# Longitudinal speed of sound, transverse speed of sound, elastic constant C44 and bulk modulus of crystals that contain silicon, a worked exercise

Consider the following 17 crystals that contain silicon. Their longitudinal speed of sound, transverse speed of sound, elastic constant C44 and bulk modulus were calculated using MACE at the MACE-MPA-0 level, and the results are given in the table.

| crystal | structure | longitudinal speed of sound (km/s) | transverse speed of sound (km/s) | C44 (GPa) | bulk modulus (GPa) |
|---|---|---|---|---|---|
| SiO2 | rutile | 11.6 | 7.03 | 226.6 | 281 |
| ZnSiO3 | R3c | 8.5 | 4.84 | 110.1 | 224 |
| Si9Ge | R3m | 7.5 | 4.28 | 41.8 | 84 |
| SiO2 | P3_221 | 6.1 | 4.13 | 52.4 | 35 |
| Co4NiSi10 | R-3m | 7.6 | 3.75 | 60.2 | 188 |
| Mg4Si3SnN8 | P3m1 | 7.3 | 3.63 | 43.5 | 129 |
| SrZrRu2Si2 | P4mm | 5.1 | 2.79 | 36.1 | 93 |
| MgHgSi2S6 | R3 | 5.1 | 2.71 | 15.7 | 67 |
| Ti3Ir3Si2Ge | P-62m | 5.3 | 2.66 | 96.5 | 193 |
| Ta6SiGe | Pm-3 | 5.0 | 2.61 | 90.8 | 241 |
| HfRuSi | half-Heusler | 4.8 | 2.24 | 41.0 | 148 |
| HfWSi | I4mm | 4.4 | 2.16 | 63.0 | 174 |
| CdCuAgSiS4 | I-4 | 4.5 | 2.14 | 25.3 | 61 |
| NiPtSi | P3m1 | 4.5 | 2.00 | 46.4 | 166 |
| NaCdSi | P4/nmm | 3.7 | 1.95 | 15.6 | 33 |
| Si3Sn5 | P3m1 | 4.0 | 1.86 | 14.9 | 53 |
| Ni2Ir3RuSi3 | P3m1 | 4.6 | 1.81 | 38.0 | 190 |

No crystal in the table exceeds the longitudinal speed of sound of SiO2 (rutile), which is 11.6 km/s, and none falls below that of NaCdSi, which is 3.7 km/s. Crystals with a higher transverse speed of sound tend, on the whole, to have a higher longitudinal speed of sound as well.

Compare HfWSi with Ni2Ir3RuSi3: HfWSi has the higher transverse speed of sound, 2.16 km/s as against 1.81 km/s, and yet its longitudinal speed of sound (4.4 km/s) is lower than that of Ni2Ir3RuSi3 (4.6 km/s). The 3 crystals that contain oxygen have a mean longitudinal speed of sound of 8.7 km/s, while the others average 5.2 km/s.